# Point defects in crystals that contain phosphorus: computed distance to the site's neighbours and change in volume per atom

This table holds 16 point defects in crystals that contain phosphorus. Its columns give the distance to the site's neighbours and change in volume per atom. All values came from PBEsol calculations in CP2K 2026.2.

\begin{tabular}{lrrrr}
\hline
crystal & crystal structure & defect & mean distance to neighbours (Å) & change in volume (\%) \\
\hline
Al3Ga3PN5 & P1 & 6.67\% S & 2.336 & 3.4 \\
Ta2Nb4AsP5 & Imm2 & 25\% Zr & 2.626 & 2.6 \\
GaBP2 & R3m & 25\% Cd & 2.388 & 1.8 \\
AlP & zinc blende & Sb-doped, cell of 54 atoms & 2.582 & 1.4 \\
TaNbP2 & Imm2 & 20\% Hf & 2.568 & 1.3 \\
CaCuP & P6\_3/mmc & Si-doped, cell of 24 atoms & 2.326 & 1.2 \\
Nb3AsP2 & C2 & 25\% Si & 2.585 & 1.2 \\
AlInAsP & Pmm2 & Ge-doped, cell of 24 atoms & 2.464 & 0.8 \\
Al4Sb3P & Cm & 16.7\% Te & 2.758 & 0.2 \\
In3SbAsP & Pm & 8.33\% Cd & 2.639 & -0.5 \\
Ga2In3As3P2 & R3m & 16.7\% Si & 2.526 & -0.6 \\
TaP & I4\_1md & V-doped, cell of 36 atoms & 2.459 & -0.8 \\
TaNb2P3 & C2 & 12.5\% Mo & 2.501 & -0.9 \\
Y2CdP2Br2 & R3m & 12.5\% Se & 2.852 & -1.3 \\
Al2PN & R3m & 12.5\% Si & 1.834 & -1.7 \\
GaIn4SbP4 & R3m & O-doped, cell of 30 atoms & 2.252 & -2.4 \\
\hline
\end{tabular}

The change in volume per atom was largest for Al3Ga3PN5 with 6.67% S (3.4 %) and smallest for O-doped GaIn4SbP4 (-2.4 %). We looked for a link between change in volume per atom and distance to the site's neighbours. The table showed none that was clear. Among the crystals that contain antimony, 3 in all, the change in volume per atom averaged -0.9 %. The remaining crystals averaged 0.6 %.